The table lists density of states near the Fermi level and maximum atomic spin moment for 7 films with (100) faces. All values were calculated with r2SCAN in VASP 6.6.1. The geometries used here come from an earlier relaxation with LDA.

```json
[
  {"crystal": "Fe2CoNi2Pt(100)", "crystal structure": "–", "film": "12 Å, Pt at the surface", "DOS within 0.2 eV of the Fermi level (states/eV per atom)": 0.7, "max. spin moment of an atom (μB)": 2.8},
  {"crystal": "Mn3AsP2(100)", "crystal structure": "–", "film": "8 Å, As at the surface", "DOS within 0.2 eV of the Fermi level (states/eV per atom)": 0.4, "max. spin moment of an atom (μB)": 2.8},
  {"crystal": "CoRh(100)", "crystal structure": "Pmmn", "film": "9.1 Å", "DOS within 0.2 eV of the Fermi level (states/eV per atom)": 0.8, "max. spin moment of an atom (μB)": 2.2},
  {"crystal": "Mn3P2Te(100)", "crystal structure": "–", "film": "8 Å, Te at the surface", "DOS within 0.2 eV of the Fermi level (states/eV per atom)": 0.5, "max. spin moment of an atom (μB)": 3.1},
  {"crystal": "Fe2Ni3(100)", "crystal structure": "C2/m", "film": "7.1 Å", "DOS within 0.2 eV of the Fermi level (states/eV per atom)": 0.9, "max. spin moment of an atom (μB)": 3.0},
  {"crystal": "V5Se2O8(100)", "crystal structure": "–", "film": "11 Å, Se at the surface", "DOS within 0.2 eV of the Fermi level (states/eV per atom)": 0.3, "max. spin moment of an atom (μB)": 1.4},
  {"crystal": "FeCoNi(100)", "crystal structure": "C2/m", "film": "11.9 Å", "DOS within 0.2 eV of the Fermi level (states/eV per atom)": 0.8, "max. spin moment of an atom (μB)": 2.7}
]
```

At 0.9 states/eV per atom, the density of states near the Fermi level of Fe2Ni3(100) is the highest in the table. The lowest is that of V5Se2O8(100), at 0.3 states/eV per atom. No consistent trend links the density of states near the Fermi level to the maximum atomic spin moment across these crystals.